Distance to the site's neighbours and change in volume per atom of point defects in crystals that contain indium

The table lists distance to the site's neighbours and change in volume per atom for 14 point defects in crystals that contain indium. All values were calculated with GFN1-xTB in tblite.

| crystal | crystal structure | defect | mean distance to neighbours (Å) | change in volume (%) |
|---|---|---|---|---|
| Ga4InAs5 | I-4 | 25% Be | 2.280 | -7.43 |
| In5As4P | Cm | 10% Zn | 2.523 | -0.88 |
| Al2GaIn2P5 | R3m | Ge-doped, cell of 40 atoms | 2.396 | -0.65 |
| Al5In2P7 | R3m | Si-doped, cell of 42 atoms | 2.329 | -0.29 |
| InP | zinc blende | 3.7% Sn | 2.530 | -0.22 |
| Al2InP3 | P3m1 | Sn-doped, cell of 24 atoms | 2.590 | 0.02 |
| Ga5InAs3P3 | Cm | 11.1% S | 2.530 | 0.40 |
| GaInP2 | R3m | Cd-doped, cell of 28 atoms | 2.628 | 0.56 |
| In5AsP4 | R3m | S-doped, cell of 30 atoms | 2.610 | 0.60 |
| Al3In5AsP7 | Cm | 10% Pb | 2.694 | 1.21 |
| Ga5InP6 | P3m1 | 20% Zn | 2.539 | 1.75 |
| Ga3In2P5 | Imm2 | Sn-doped, cell of 30 atoms | 2.604 | 2.16 |
| Al2InAsP2 | Cm | 12.5% Se | 2.593 | 2.16 |
| In4As3P | Amm2 | 25% Pb | 2.743 | 5.70 |

Crystals with a larger distance to the site's neighbours mostly have a larger change in volume per atom as well. Cd-doped GaInP2 does not follow this. Its distance to the site's neighbours is larger than that of Ga5InP6 with 20% Zn, 2.628 Å against 2.539 Å. Yet its change in volume per atom is smaller: 0.56 % against 1.75 %. Al3In5AsP7 with 10% Pb and Sn-doped Ga3In2P5 likewise do not follow the tendency. For Al3In5AsP7 with 10% Pb, the distance to the site's neighbours is 2.694 Å. For Sn-doped Ga3In2P5, it is 2.604 Å. The change in volume per atom is 1.21 % for Al3In5AsP7 with 10% Pb and 2.16 % for Sn-doped Ga3In2P5. So Al3In5AsP7 with 10% Pb has the larger distance to the site's neighbours, but its change in volume per atom is smaller. The change in volume per atom is largest for In4As3P with 25% Pb (5.70 %) and smallest for Ga4InAs5 with 25% Be (-7.43 %).